### Volume per atom, density and minimum direct gap of crystals of space group P-3m1

The table lists volume per atom, density and minimum direct gap for 10 crystals of space group P-3m1. All values were calculated with LDA in GPAW.

| crystal | volume per atom (Å³) | density (g/cm³) | minimum direct gap (eV) |
|---|---|---|---|
| BaCd2As2 | 25.8 | 6.590 | 0.226 |
| MgPb2Se3 | 24.9 | 7.511 | 0.305 |
| Si3Ge | 20.3 | 3.207 | 0.629 |
| BaZn2P2 | 20.8 | 5.275 | 0.722 |
| Si2Ge | 20.5 | 3.471 | 0.980 |
| Hf3Se2S4 | 21.5 | 7.058 | 1.153 |
| BaCa2Bi2 | 38.0 | 5.558 | 1.347 |
| Sc2AlN3 | 9.9 | 4.431 | 1.701 |
| ZrSnO4 | 13.2 | 5.733 | 2.649 |
| MgH2O2 | 7.4 | 2.617 | 4.665 |

For volume per atom, BaCa2Bi2 leads with 38.0 Å³. MgH2O2 comes last with 7.4 Å³. The density and the volume per atom tend to rise together. Crystals with a higher density mostly have a larger volume per atom. The trend fails for Hf3Se2S4 and BaCa2Bi2. By density, Hf3Se2S4 is ahead: 7.058 g/cm³ against 5.558 g/cm³. By volume per atom, the result is smaller for Hf3Se2S4: 21.5 Å³ against 38.0 Å³. Density equals mean atomic mass over volume per atom. Mass in u over volume in Å³, times 1.6605, gives g/cm³. The 3 crystals that contain barium have a mean volume per atom of 28.2 Å³. The others average 16.8 Å³.